## Elastic constant C33, bulk modulus and formation energy for a set of crystals that contain oxygen

I ran MACE-MPA-0 calculations in MACE for 9 crystals that contain oxygen, and the table below gives the elastic constant C33, bulk modulus and formation energy that came out of them.

```
crystal     structure  C33 (GPa)  bulk modulus (GPa)  formation energy (eV/atom)
InAsO3            R3m      93.80               77.80                       -1.53
BaSrNbO4         I4mm     164.84               99.31                       -2.85
Ba2TaPbO6      P4/mmm     187.73              113.56                       -2.53
ScPb2AsO6      P4/mmm     243.21              136.29                       -1.80
ZrGeO4           R-3m     255.40              211.61                       -2.31
LuAuO2       P6_3/mmc     274.71              131.84                       -2.44
TaAlO4       I4_1/amd     390.21              236.18                       -3.00
LaNbSi2O8       I-4m2     417.37              162.37                       -2.92
LaTaSiGeO8      I-4m2     437.94              161.64                       -2.73
```

The bulk modulus follows the elastic constant C33 fairly well, in the sense that crystals whose elastic constant C33 is higher mostly have a higher bulk modulus too. Not every pair fits, though. LaTaSiGeO8 has an elastic constant C33 of 437.94 GPa and ZrGeO4 one of 255.40 GPa, so LaTaSiGeO8 is the one with the higher elastic constant C33, and still its bulk modulus of 161.64 GPa is lower than the 211.61 GPa of ZrGeO4. Of all the crystals in the table, TaAlO4 has the highest bulk modulus, at 236.18 GPa, while InAsO3 has the lowest, at 77.80 GPa.